Results: band gap, refractive index and mean nearest-neighbour distance of crystals that contain caesium

This section reports the band gap, refractive index and mean nearest-neighbour distance of 14 crystals that contain caesium. The values were calculated with VASP 6.6.1, using PBEsol.

| crystal | band gap (eV) | long-wavelength refractive index | mean nearest-neighbour distance (Å) |
|---|---|---|---|
| Cs3Sb2Br9 (P-3m1) | 1.74 | 2.15 | 2.981 |
| CsNbF6 (R-3) | 5.60 | 1.50 | 2.055 |
| Cs3As2Cl9 (P-3m1) | 2.41 | 1.97 | 2.686 |
| CsCuCl2 (P4/nmm) | 1.51 | 1.93 | 2.600 |
| CsRbPt3S4 (Fmm2) | 1.45 | 2.52 | 2.624 |
| CsNaMgSe2 (P-4m2) | 1.37 | 2.19 | 2.928 |
| CsCl (zinc blende) | 4.47 | 1.42 | 3.318 |
| Cs2NaAlH6 (Fm-3m) | 2.10 | 1.97 | 2.103 |
| CsClO3 (P2_1/m) | 5.50 | 1.52 | 1.823 |
| CsZnCl3 (cubic perovskite) | 1.39 | 2.00 | 2.684 |
| Cs2NaScCl6 (Fm-3m) | 3.96 | 1.74 | 2.741 |
| Cs2TaNbO6 (P4/mmm) | 1.34 | 2.65 | 2.218 |
| Cs2NaScBr6 (Fm-3m) | 3.15 | 1.85 | 2.902 |
| CsRbZn2Br6 (P-6m2) | 3.13 | 1.90 | 2.826 |

No clear relation between mean nearest-neighbour distance and band gap is apparent in this table. CsNaMgSe2 and Cs2NaScBr6 have nearly the same mean nearest-neighbour distance (2.928 Å and 2.902 Å) but clearly different band gaps (1.37 eV and 3.15 eV).

Band gaps calculated with PBEsol are usually smaller than measured ones.